## Comparison of sheets that contain lead by energy above the bulk, mean nearest-neighbour distance and band gap

Calculated values of energy above the bulk, mean nearest-neighbour distance and band gap for 9 sheets that contain lead are collected in the table. All calculations used LDA and were run in SIESTA.

| crystal | form | energy above the bulk (J/m²) | mean nearest-neighbour distance (Å) | band gap (eV) |
|---|---|---|---|---|
| PbSeO3 | 2 layers | 1.067 | 1.8813 | 2.99 |
| Sn3PbO4 | single layer | 0.567 | 2.2077 | 2.49 |
| PbF4 | 3 layers | 0.485 | 2.0542 | 1.65 |
| PbSe | 3 layers | 0.471 | 2.8270 | 0.89 |
| SnPb2O3 | 2 layers | 0.440 | 2.2485 | 1.07 |
| PbBi2Te4 | 2 layers | 0.382 | 3.1098 | 0.57 |
| CdPbTe2 | single layer | 0.330 | 2.8393 | 0.95 |
| MgPbO2 | single layer | 0.274 | 2.0797 | 2.87 |
| PbI2 | 2 layers | 0.166 | 3.1969 | 2.36 |

Ordered by band gap, the crystals fall roughly into the reverse order of mean nearest-neighbour distance. The trend does not hold for PbI2 relative to PbSe. The band gap is larger for PbI2 (2.36 eV) than for PbSe (0.89 eV), while the mean nearest-neighbour distance is larger for PbI2 (3.1969 Å) than for PbSe (2.8270 Å).